Crystals of four elements: Poisson's ratio, linear thermal expansion coefficient at 300 K, entropy at 298 K and volume per atom

Each row gives the calculated Poisson's ratio, linear thermal expansion coefficient at 300 K, entropy at 298 K and volume per atom of one of 9 crystals of four elements (PET-OMAD-S, UPET).

| crystal | Poisson's ratio | linear thermal expansion at 300 K (×10⁻⁶/K) | entropy at 298 K (J/(K·mol of atoms)) | volume per atom (Å³) |
|---|---|---|---|---|
| Zr2HfCN2 (I4/mmm) | 0.24 | 5.9 | 19.6 | 11.95 |
| Lu3YNi4Sb4 (P-43m) | 0.28 | 12.0 | 36.6 | 20.05 |
| Sc6InSnC2 (Fm-3m) | 0.17 | 7.6 | 25.5 | 18.11 |
| SrCa2SbN (P4/mmm) | 0.17 | 14.6 | 33.6 | 23.80 |
| Al3GaAs3P (R3m) | 0.27 | 4.3 | 27.7 | 22.21 |
| Ba3SrBr2N2 (Pm) | 0.28 | 18.5 | 42.0 | 27.30 |
| Al2InAs2N (I-4m2) | 0.32 | 5.4 | 27.6 | 19.11 |
| CdPb2SeS2 (P-3m1) | 0.33 | 23.3 | 45.2 | 24.36 |
| LuYP2O8 (I-4m2) | 0.28 | 4.4 | 17.0 | 11.79 |

In most pairs of crystals, the one with the higher entropy at 298 K also has the larger volume per atom. Compare Lu3YNi4Sb4 and SrCa2SbN: the entropy at 298 K is 36.6 J/(K·mol of atoms) against 33.6 J/(K·mol of atoms), so higher for Lu3YNi4Sb4, but the volume per atom of Lu3YNi4Sb4, 20.05 Å³, is smaller than the 23.80 Å³ of SrCa2SbN. Of all entries, Ba3SrBr2N2 has the largest volume per atom, at 27.30 Å³, while LuYP2O8 has the smallest, at 11.79 Å³.